For 12 crystals that contain tungsten, the degree of spin polarisation near the Fermi level and volume per atom were calculated with r2SCAN in VASP. The values are given below. The column of mean atomic mass was obtained from the formula alone.

<table>
<tr><th>crystal</th><th>degree of spin polarisation (%)</th><th>mean atomic mass (u)</th><th>volume per atom (Å³)</th></tr>
<tr><td>Sr2FeWO6 (Fm-3m)</td><td>100.0</td><td>51</td><td>12.474</td></tr>
<tr><td>Ca2CoWO6 (Fm-3m)</td><td>100.0</td><td>42</td><td>11.817</td></tr>
<tr><td>Sr2CoWO6 (Fm-3m)</td><td>100.0</td><td>51</td><td>12.360</td></tr>
<tr><td>Ba2CoWO6 (Fm-3m)</td><td>100.0</td><td>61</td><td>13.234</td></tr>
<tr><td>AlFe2W (Heusler)</td><td>93.4</td><td>81</td><td>12.326</td></tr>
<tr><td>Sr2FeWSe6 (Fm-3m)</td><td>64.3</td><td>89</td><td>25.044</td></tr>
<tr><td>Co7W (Fm-3m)</td><td>56.6</td><td>75</td><td>11.150</td></tr>
<tr><td>TaFe2W (Heusler)</td><td>54.6</td><td>119</td><td>13.983</td></tr>
<tr><td>Ni7W (Fm-3m)</td><td>43.9</td><td>74</td><td>11.130</td></tr>
<tr><td>CoPdPtW (Pmmm)</td><td>16.8</td><td>136</td><td>14.192</td></tr>
<tr><td>CoW (CsCl type)</td><td>14.9</td><td>121</td><td>13.492</td></tr>
<tr><td>Co2RhW (P4/mmm)</td><td>0.7</td><td>101</td><td>12.404</td></tr>
</table>

The 4 crystals that contain oxygen have a mean degree of spin polarisation near the Fermi level of 100.0 %, the others one of 43.1 %. As a rule, the mean atomic mass falls as the degree of spin polarisation near the Fermi level rises in this table. An exception is Sr2FeWSe6: its degree of spin polarisation near the Fermi level is higher than that of Ni7W (64.3 % against 43.9 %), yet its mean atomic mass is higher (89 u against 74 u).